The following table gives calculated values for 7 crystals of two elements: the band gaps, obtained with PBE+D3(BJ)+SOC in GPAW 26.7.0. The crystal structures were relaxed beforehand with PBE+D3(BJ). Note on the mass column: these values follow from the formulas and are not calculated results.

| crystal | structure | mean atomic mass (u) | band gap (eV) |
|---|---|---|---|
| CdS | rock salt | 72 | 0.23 |
| AgI | rock salt | 117 | 0.25 |
| CdS | NiAs type | 72 | 0.66 |
| AgI | P4/nmm | 117 | 0.91 |
| CdS | WC type | 72 | 0.00 |
| GaSe | P6_3/mmc | 74 | 0.85 |
| AgI | zinc blende | 117 | 1.07 |

The largest band gap belongs to AgI (zinc blende), at 1.07 eV. The smallest band gap belongs to CdS (WC type), at 0.00 eV. Crystals with a higher mean atomic mass tend to have a larger band gap as well, though not without exception.

The trend does not hold for AgI (rock salt) and GaSe. Although AgI (rock salt) has the higher mean atomic mass, 117 u compared with 74 u, its band gap of 0.25 eV is smaller than that of GaSe, 0.85 eV. The 3 crystals that contain sulfur have a mean band gap of 0.30 eV. For the others, the mean is 0.77 eV. Measured band gaps are usually larger than those obtained with PBE+D3(BJ)+SOC.